Listed below are the density, mean nearest-neighbour distance and formation energy of 8 crystals that contain magnesium. None of the values is taken from experiment: each was calculated with MACE-MPA-0, with MACE used for the runs.

```
crystal      structure  density (g/cm³)  mean nearest-neighbour distance (Å)  formation energy (eV/atom)
Mg4TeSe2S         P3m1             3.09                                 2.59                       -1.19
Mg2InCuS4        I-42m             3.27                                 2.40                       -0.95
Mg5HgTeSe4S         Cm             3.90                                 2.60                       -1.03
MgAlGaO4          Imma             4.29                                 1.95                       -2.70
Mg2CdSnO4         P4mm             4.84                                 2.08                       -1.76
MgZnCd2Te4          Cm             4.97                                 2.77                       -0.58
MgZnCd4O6         P3m1             5.71                                 2.10                       -1.45
MgZn2Cd2Se5       C2/m             6.00                                 2.69                       -0.59
```

Of the crystals listed, MgZn2Cd2Se5 has the highest density (6.00 g/cm³), while Mg4TeSe2S has the lowest density (3.09 g/cm³). The density and the formation energy appear to vary independently of each other in this set. The 4 crystals that contain cadmium have a mean density of 5.38 g/cm³, whereas the mean for the others is 3.64 g/cm³.

These calculations say nothing about whether each crystal can be made. Some of the crystals considered exist only on paper.